A table of calculated maximum atomic spin moment and maximum gap near the Fermi level for point defects in crystals that contain silicon

Using VASP and r2SCAN, we determined the maximum atomic spin moment and maximum gap near the Fermi level of 13 point defects in crystals that contain silicon. The table summarizes these results.

| crystal | crystal structure | defect | max. spin moment of an atom (μB) | max. gap near the Fermi level (eV) |
|---|---|---|---|---|
| Si3Ge3N8 | R3 | Ga-doped, cell of 28 atoms | 0.126 | 3.4 |
| Si4GeSnN8 | Pm | N vacancy (site 7 of 8), cell of 27 atoms | 0.194 | 1.4 |
| SiP | – | Si-on-P antisite (site 3 of 3), sheet, cell of 36 atoms | 0.233 | 0.9 |
| Ge2SiN4 | Cc | N vacancy (site 4 of 4), cell of 27 atoms | 0.264 | 0.9 |
| MgSiAs2 | I-42d | Ge-doped, cell of 32 atoms | 0.275 | 0.7 |
| Si3N4 | Fd-3m | 3.12% C | 0.282 | 3.0 |
| CdAg2SiS4 | Pmn2_1 | As-doped, cell of 32 atoms | 0.285 | 0.6 |
| MgSiO3 | Cmcm | 25% Bi | 0.410 | 3.4 |
| HfSiO4 | I4_1/amd | Na-doped, cell of 36 atoms | 0.429 | 4.6 |
| ZnSiN2 | Pna2_1 | Cu-doped, cell of 32 atoms | 0.558 | 2.9 |
| LaScSi2O7 | C2 | 7.14% N | 0.571 | 2.5 |
| SiGeO4 | Cmmm | Ge vacancy, cell of 23 atoms | 0.584 | 3.4 |
| BaSi6N8O | Imm2 | V-doped, cell of 32 atoms | 0.956 | 1.3 |

The largest maximum gap near the Fermi level in the table was found for Na-doped HfSiO4, at 4.6 eV, and the smallest for As-doped CdAg2SiS4, at 0.6 eV. The maximum atomic spin moment and the maximum gap near the Fermi level did not follow each other in any evident way. The crystals Si3N4 with 3.12% C and As-doped CdAg2SiS4 had nearly the same maximum atomic spin moment (0.282 μB and 0.285 μB) but clearly different values of maximum gap near the Fermi level (3.0 eV and 0.6 eV). For the 5 crystals that contain oxygen, the mean maximum gap near the Fermi level came to 3.0 eV. For the remaining crystals it came to 1.7 eV.